# Memo on maximum atomic spin moments of crystals that contain vanadium

The maximum atomic spin moments of 9 crystals that contain vanadium are tabulated below. I obtained them from calculations with r2SCAN, carried out in VASP. Structural relaxation was done separately, with PBE+U, before the calculations reported here. The mean atomic mass in the table is not a calculated result. It follows directly from the chemical formula.

| crystal | structure | mean atomic mass (u) | max. spin moment of an atom (μB) |
|---|---|---|---|
| KLi4VO5 | P-1 | 18 | 0.0 |
| CsVCuF6 | C2/c | 40 | 1.8 |
| Li2V4O9 | C2/c | 24 | 1.1 |
| Ba3V2MnO9 | P6_3/mmc | 48 | 4.4 |
| VInO4 | Cmcm | 38 | 0.0 |
| Li6V2O7 | C2/m | 17 | 0.9 |
| VAl3Cu3O8 | R-3m | 30 | 1.6 |
| Sr3V2O6 | C2/m | 42 | 1.8 |
| LiLaVO4 | P4/nmm | 37 | 0.9 |

Crystals that contain lithium (4 of them) average 0.7 μB in maximum atomic spin moment, while the remaining ones average 1.9 μB. Crystals with a higher mean atomic mass tend to have a larger maximum atomic spin moment as well, though not in every case. An example against the trend: VInO4 has a higher mean atomic mass than Li2V4O9, 38 u compared with 24 u, and still a smaller maximum atomic spin moment, 0.0 μB compared with 1.1 μB.

Whether all of these crystals can actually be made is not something these calculations show. Some of them exist only on paper.